Calculated energy above the bulk, mean nearest-neighbour distance and band gap of sheets that contain selenium

For 8 sheets that contain selenium, the energy above the bulk, mean nearest-neighbour distance and band gap given in the table were obtained from rev-vdW-DF2 calculations performed with VASP 6.6.1.

```
crystal              form  energy above the bulk (J/m²)  mean nearest-neighbour distance (Å)  band gap (eV)
ScSb3Te2Se4  single layer                          0.37                               2.8160          0.864
ScSbSe3      single layer                          0.38                               2.7310          1.173
Sn3Se5S          2 layers                          0.30                               2.6822          0.678
WMoTe2Se2        3 layers                          0.34                               2.6044          1.022
HfTaSe2S2    single layer                          0.38                               2.5323          0.000
TaSnSeS3     single layer                          0.32                               2.4931          0.000
VSnSe2S2     single layer                          0.36                               2.4490          0.000
ReMo2Se3S3   single layer                          0.40                               2.4356          0.000
```

Averaged over the 5 crystals that contain sulfur, the band gap is 0.136 eV, compared with 1.020 eV for the others. Across the table, the mean nearest-neighbour distance generally follows the band gap: where the band gap is larger, the mean nearest-neighbour distance is usually larger too. This trend does not hold for every pair, however. Of ScSbSe3 and ScSb3Te2Se4, ScSbSe3 has the larger band gap (1.173 eV against 0.864 eV), yet its mean nearest-neighbour distance (2.7310 Å) is smaller than that of ScSb3Te2Se4 (2.8160 Å).